The following table reports calculated change in volume per atom and density of states near the Fermi level for 12 point defects in crystals that contain lanthanum. The calculations were made with PBEsol, and the unnamed code was used throughout.

<table>
<tr><th>crystal</th><th>crystal structure</th><th>defect</th><th>change in volume (%)</th><th>DOS within 0.4 eV of the Fermi level (states/eV per atom)</th></tr>
<tr><td>LaPd2Sb2</td><td>P4/nmm</td><td>25% Ge</td><td>−3.655</td><td>0.5</td></tr>
<tr><td>La8Pt5Ir</td><td>I-4</td><td>12.5% Hf</td><td>−2.876</td><td>0.8</td></tr>
<tr><td>LaAu</td><td>Cmcm</td><td>12.5% Y, −0.5% biaxial strain in the (001) plane</td><td>−1.325</td><td>0.8</td></tr>
<tr><td>La2Mg17</td><td>R-3m</td><td>Lu-doped, cell of 38 atoms</td><td>−0.923</td><td>0.5</td></tr>
<tr><td>La2Sb</td><td>I4/mmm</td><td>Bi-doped, cell of 30 atoms</td><td>0.441</td><td>1.2</td></tr>
<tr><td>La2MgZn3Al4</td><td>P-4m2</td><td>Hg-doped, cell of 30 atoms</td><td>0.972</td><td>0.4</td></tr>
<tr><td>LaIrGe</td><td>I4_1md</td><td>Cd-doped, cell of 30 atoms</td><td>1.067</td><td>0.7</td></tr>
<tr><td>LaYCu2Sb4</td><td>P4mm</td><td>Ba-doped, cell of 32 atoms</td><td>1.500</td><td>0.3</td></tr>
<tr><td>LaTbCo4</td><td>F-43m</td><td>Sr-doped, cell of 24 atoms</td><td>1.861</td><td>2.0</td></tr>
<tr><td>LaMn2Ge2</td><td>I4/mmm</td><td>In-doped, cell of 25 atoms</td><td>2.314</td><td>0.7</td></tr>
<tr><td>La3SnO3</td><td>C2/m</td><td>As-doped, cell of 28 atoms</td><td>3.511</td><td>0.2</td></tr>
<tr><td>La2Al3In</td><td>Pmm2</td><td>Ge-doped, cell of 24 atoms</td><td>3.693</td><td>0.6</td></tr>
</table>

For the crystals listed, knowledge of the change in volume per atom gives little indication of the density of states near the Fermi level. At the upper end of the range in density of states near the Fermi level stands Sr-doped LaTbCo4, with 2.0 states/eV per atom. At the lower end stands As-doped La3SnO3, with 0.2 states/eV per atom.